Substitution energy and change in volume per atom for a set of point defects in crystals that contain platinum

For 18 point defects in crystals that contain platinum, substitution energy and change in volume per atom were calculated with r2SCAN using the unnamed code. The results are given below.

\begin{tabular}{lrrrr}
\hline
crystal & crystal structure & defect & substitution energy (eV) & change in volume (\%) \\
\hline
PtS & P4\_2/m & Sb-doped, cell of 32 atoms & 1.448 & 3.3 \\
NiPtIr2Si4 & Pm & Sb-doped, cell of 32 atoms & 1.686 & 2.2 \\
Ti2Al2Cu2PtIr & P-4m2 & Pb-doped, cell of 32 atoms & 2.242 & 2.2 \\
PtIrSi2 & P2\_1/m & Sb-doped, cell of 32 atoms & 1.700 & 2.1 \\
AlPt3 & I4/mcm & Pb-doped, cell of 32 atoms & 2.814 & 2.0 \\
PtIrMo6 & Pm-3 & Pb-doped, cell of 32 atoms & 2.231 & 1.3 \\
LuScPt2Bi2 & R3m & Au-doped, cell of 24 atoms & 1.619 & 1.3 \\
Ni3Pt & Cu3Au type & Pd-doped, cell of 32 atoms & 0.283 & 1.2 \\
Pt2SiGe & Pm & In-doped, cell of 32 atoms & -0.288 & 1.1 \\
CoPtO2 & R-3m & Ag-doped, cell of 28 atoms & 0.804 & 1.0 \\
CoPtSi4 & R-3m & Ni-doped, cell of 24 atoms & 0.263 & 0.5 \\
TiPt3 & P6\_3/mmc & Au-doped, cell of 32 atoms & 0.984 & 0.5 \\
AlPt & P2\_13 & Ge-doped, cell of 32 atoms & 1.676 & 0.4 \\
ThPt2 & cubic Laves & Sr-doped, cell of 24 atoms & 0.163 & -0.1 \\
InPt7 & Fm-3m & Ge-doped, cell of 32 atoms & 0.711 & -0.7 \\
MgPd2Pt5 & I4/mmm & Ni-doped, cell of 32 atoms & 0.303 & -0.8 \\
Pt & fcc & Cu-doped, cell of 27 atoms & -0.562 & -0.8 \\
Pt2Ge & P-62m & Ni-doped, cell of 27 atoms & 0.311 & -0.9 \\
\hline
\end{tabular}

Pb-doped AlPt3 has the highest substitution energy, at 2.814 eV. Cu-doped Pt has the lowest, at -0.562 eV. The data show a tendency for change in volume per atom to increase with substitution energy: entries with a higher substitution energy mostly have a larger change in volume per atom. The tendency does not hold for Ge-doped InPt7 compared with In-doped Pt2SiGe. With substitution energy values of 0.711 eV and -0.288 eV, their changes in volume per atom are -0.7 % and 1.1 %, so the change in volume per atom of Ge-doped InPt7 is smaller. Similar substitution energy does not imply similar change in volume per atom: Sb-doped NiPtIr2Si4 (1.686 eV, 2.2 %) and Ge-doped AlPt (1.676 eV, 0.4 %) are an example. Each defect is neutral, and the reference for its energy is the pure elements with which atoms are exchanged.